Density of states near the Fermi level, formation energy, volume per atom and density for a set of crystals that contain tantalum

Each of the 15 crystals that contain tantalum below was calculated with SCAN in VASP 6.6.1, and the table gives the resulting density of states near the Fermi level, formation energy, volume per atom and density.

| crystal | structure | DOS within 0.2 eV of the Fermi level (states/eV per atom) | formation energy (eV/atom) | volume per atom (Å³) | density (g/cm³) |
|---|---|---|---|---|---|
| Ta2Sn | P6_3/mmc | 0.7 | 0.150 | 18.532 | 14.35 |
| TaAg | Cmmm | 0.6 | 0.347 | 17.135 | 13.99 |
| Ta2Ga | P6_3/mmc | 0.7 | −0.176 | 16.413 | 14.56 |
| TaS | NiAs type | 0.6 | −0.712 | 15.092 | 11.72 |
| ZrTaNbSi6 | P2 | 0.2 | −0.477 | 15.026 | 6.55 |
| CsLaTa2O6 | Fm-3m | 0.3 | −2.890 | 13.510 | 8.97 |
| TaC | P-62m | 0.6 | −0.136 | 11.992 | 13.36 |
| TaCo2Cu | P4/mmm | 0.2 | −0.057 | 11.856 | 12.69 |
| TaVWC2 | R3m | 0.6 | −0.366 | 11.291 | 12.93 |
| TaNbC2 | P4/mmm | 0.3 | −0.639 | 11.082 | 11.16 |
| TaNbN2 | Imm2 | 0.0 | −1.267 | 10.856 | 11.54 |
| TaNbN2 | P-6m2 | 0.1 | −1.330 | 10.745 | 11.66 |
| TiTaNbN3 | P3m1 | 0.4 | −1.318 | 10.336 | 9.74 |
| TaVN2 | Pmm2 | 0.1 | −1.283 | 9.665 | 11.16 |
| TaVN2 | P-6m2 | 0.1 | −1.288 | 9.661 | 11.17 |

As a tendency, the crystals with the larger volumes per atom are also those with the higher densities of states near the Fermi level, with some exceptions. Compare ZrTaNbSi6 and TaVWC2: the volume per atom is 15.026 Å³ for ZrTaNbSi6 and 11.291 Å³ for TaVWC2, while the density of states near the Fermi level is 0.2 states/eV per atom and 0.6 states/eV per atom. So here the larger volume per atom goes with the lower density of states near the Fermi level.